The table below lists the elastic constant C11, band gap and lattice parameter c of 6 crystals of space group I-4m2 that contain sulfur, calculated with LDA in GPAW.

| crystal | C11 (GPa) | band gap (eV) | c (Å) |
|---|---|---|---|
| Be2CdS3 | 149.60 | 2.627 | 15.92 |
| Zn2CdS3 | 127.47 | 1.568 | 16.49 |
| Mg2CdS3 | 96.14 | 2.363 | 16.80 |
| CdHg2S3 | 96.46 | 0.000 | 17.36 |
| BeCd2Te2S | 93.29 | 0.940 | 18.00 |
| MgCd2Te2S | 76.57 | 1.071 | 18.39 |

Of all the crystals listed, Be2CdS3 comes out with the highest elastic constant C11 (149.60 GPa), while MgCd2Te2S has the lowest (76.57 GPa). As a rule, the elastic constant C11 goes down as the lattice parameter c goes up, though not in every case. CdHg2S3 does not fit this tendency. Its lattice parameter c is larger than that of Mg2CdS3 (17.36 Å against 16.80 Å), yet its elastic constant C11 is higher (96.46 GPa against 96.14 GPa).